The table lists density and volume per atom for 6 crystals of space group P4mm. All values were calculated with PBEsol in VASP 6.6.1.

| crystal | density (g/cm³) | volume per atom (Å³) |
|---|---|---|
| CoSbS3 | 4.947 | 18.586 |
| EuIn2Si2 | 5.328 | 27.286 |
| ScNbMnCo | 7.319 | 14.277 |
| CaZrPd6B | 9.337 | 15.426 |
| MnFe2Pd5Pt2 | 12.885 | 14.033 |
| CoNiPdPt | 13.638 | 12.758 |

- In general, the higher the density, the smaller the volume per atom.
- One exception is EuIn2Si2 against CoSbS3. EuIn2Si2 has the higher density (5.328 g/cm³ against 4.947 g/cm³), but its volume per atom is larger: 27.286 Å³ against 18.586 Å³.
- The higher density of EuIn2Si2 comes from heavier atoms. Their mean mass is 87.6 u, against 55.4 u for CoSbS3. This outweighs the larger volume per atom of EuIn2Si2. Density is mean atomic mass divided by volume per atom.
- Crystals that contain palladium, 3 of them, have a mean density of 11.953 g/cm³. The remaining ones have a mean of 5.865 g/cm³.
- The density ranges from 4.947 g/cm³ for CoSbS3 to 13.638 g/cm³ for CoNiPdPt.